### Computed values: minimum direct gap and minimum optical phonon frequency of crystals that contain potassium

Below are the minimum direct gap and minimum optical phonon frequency of 11 crystals that contain potassium. We calculated them with PBEsol, using VASP 6.6.1.

| crystal | minimum direct gap (eV) | min. optical phonon at Γ (cm⁻¹) |
|---|---|---|
| KNbO3 (R3m) | 2.99 | 179.3 |
| KLiTe (P4/nmm) | 2.47 | 68.4 |
| KYSO (Pmm2) | 1.59 | 58.5 |
| KCaBi (P4/nmm) | 1.11 | 53.5 |
| Rb2KVO8 (I-42m) | 1.29 | 46.2 |
| KCuTe (P6_3/mmc) | 0.66 | 41.9 |
| KAlMo2O8 (P-3m1) | 3.94 | 39.3 |
| K3I2Br (P4/mmm) | 3.47 | 26.2 |
| KLaHf2O6 (Amm2) | 3.71 | -27.2 |
| KBa2BrO6 (Fm-3m) | 1.56 | -57.4 |
| K2TlBiCl6 (Fm-3m) | 1.71 | -63.1 |

The minimum optical phonon frequency ranges from -63.1 cm⁻¹ for K2TlBiCl6 to 179.3 cm⁻¹ for KNbO3. These crystals show no clear relation between minimum direct gap and minimum optical phonon frequency. A near match in minimum direct gap (1.59 eV for KYSO, 1.56 eV for KBa2BrO6) does not mean a near match in minimum optical phonon frequency. Here it is 58.5 cm⁻¹ against -57.4 cm⁻¹.

A word on the signs. The table lists imaginary frequencies as negative numbers. Any such value shows that this form of the structure is not stable.